### Crystals that contain nitrogen: volume per atom and band gap

Listed below are the volume per atom and band gap of 13 crystals that contain nitrogen, as calculated in GPAW with WC. The band gaps reported here were obtained with WC, which usually underestimates them relative to measurement.

```
crystal        structure  volume per atom (Å³)  band gap (eV)
HfN            rock salt                11.482            0.0
ZnCuN       half-Heusler                10.789            0.0
VN             NiAs type                 8.524            0.0
YGaN2               R-3m                11.826            1.5
YAlGa2N4           P-42m                12.832            1.4
NbN            rock salt                10.487            0.0
Hf3N4              Fd-3m                13.113            0.8
ZnAgN       half-Heusler                13.142            0.0
Al2Ga3InN6         P-4m2                11.913            1.4
Ta2WCN2            P-6m2                10.673            0.0
AlB2N3              Imm2                 7.251            2.9
InBN2                R3m                10.395            0.8
Ti4Al2CN           P-3m1                13.314            0.0
```

The band gap does not appear to follow the volume per atom in any consistent way across this set of crystals. The largest volume per atom in the table belongs to Ti4Al2CN, at 13.314 Å³, while the smallest is that of AlB2N3, at 7.251 Å³.